For 11 crystals that contain gallium, the mean nearest-neighbour distance, bulk modulus and Young's modulus were calculated with PBEsol using GPAW 26.7.0. The results are given in the table.

```
crystal             mean nearest-neighbour distance (Å)  bulk modulus (GPa)  Young's modulus (GPa)
Li2Ga2TeS3 (C2)                                    2.37                41.2                  47.95
AlGa2As3 (I-4m2)                                   2.46                71.3                 102.97
GaFe (CsCl type)                                   2.49               201.1                 230.03
NaGa2AgSe4 (I-4)                                   2.49                46.3                  31.43
Al3GaSbAs3 (R3m)                                   2.50                67.0                  92.96
Ga2SbAs (P3m1)                                     2.52                59.6                  84.06
AlGaAg2Te4 (I-4)                                   2.66                50.4                  48.56
Li2GaInTe4 (I-4)                                   2.67                28.1                  29.57
GaAuHg2Te4 (I-4)                                   2.70                48.2                  44.44
BaLi3GaTe4 (P-43m)                                 2.80                30.7                   6.99
Ga2InCu (P4/mmm)                                   2.87                69.3                  11.85
```

Among the listed crystals, the mean nearest-neighbour distance is largest for Ga2InCu (2.87 Å) and smallest for Li2Ga2TeS3 (2.37 Å). In general, the mean nearest-neighbour distance is smaller where the Young's modulus is higher.

An exception is Al3GaSbAs3: its Young's modulus is higher than that of Li2Ga2TeS3 (92.96 GPa against 47.95 GPa), yet its mean nearest-neighbour distance is larger (2.50 Å against 2.37 Å). A further exception is AlGaAg2Te4: its Young's modulus of 48.56 GPa is higher than that of NaGa2AgSe4 (31.43 GPa), yet its mean nearest-neighbour distance of 2.66 Å is larger than that of NaGa2AgSe4 (2.49 Å).